**Calculated maximum gap near the Fermi level and defect formation energy for point defects in crystals that contain magnesium**

The maximum gap near the Fermi level and defect formation energy given below for 13 point defects in crystals that contain magnesium come from calculations with PBE in GPAW 26.7.0.

| crystal | crystal structure | defect | max. gap near the Fermi level (eV) | defect formation energy (eV) |
|---|---|---|---|---|
| MgTe | wurtzite | Mg vacancy, cell of 35 atoms | 2.2 | 4.0 |
| MgZnSe2 | P3m1 | Se-on-Zn antisite, cell of 36 atoms | 1.0 | 2.9 |
| Mg3CdTe4 | P-43m | Te interstitial, cell of 33 atoms | 1.5 | 1.4 |
| MgZnTe2 | Pmn2_1 | Zn-on-Te antisite (next to 3 Mg and 1 Zn), cell of 32 atoms | 0.9 | 3.6 |
| MgZn2O3 | Cmc2_1 | Zn-on-Mg antisite, cell of 24 atoms | 1.3 | 2.4 |
| Mg2Zn2HgTe5 | R3m | Mg interstitial, cell of 31 atoms | 0.4 | 0.6 |
| Mg2SiSnN4 | I-4 | Mg-on-Si antisite, cell of 40 atoms | 1.9 | 5.4 |
| MgZn2SeS2 | P3m1 | Se-on-S antisite (next to 3 Mg and 1 Zn), cell of 24 atoms | 1.7 | 0.5 |
| MgCdSn2O6 | R3 | Mg interstitial, cell of 41 atoms | 1.5 | 0.4 |
| MgZnGe2O6 | Pmc2_1 | Mg-on-Zn antisite, cell of 40 atoms | 2.3 | −2.8 |
| MgO | wurtzite | O interstitial, cell of 37 atoms | 3.3 | 6.7 |
| MgCd4Se5 | R3m | Se vacancy (site 3 of 5), cell of 29 atoms | 1.0 | 2.8 |
| Mg2Zn2CdO5 | R3m | Cd-on-Mg antisite (site 2 of 2), cell of 30 atoms | 0.7 | 3.3 |

At one end of the range sits the O interstitial in MgO, whose maximum gap near the Fermi level is 3.3 eV, and at the other end sits the Mg interstitial in Mg2Zn2HgTe5, with 0.4 eV. Within this table, the maximum gap near the Fermi level and the defect formation energy show no clear relation to each other.

The defects are neutral, and their energies are for atoms exchanged with the pure elements.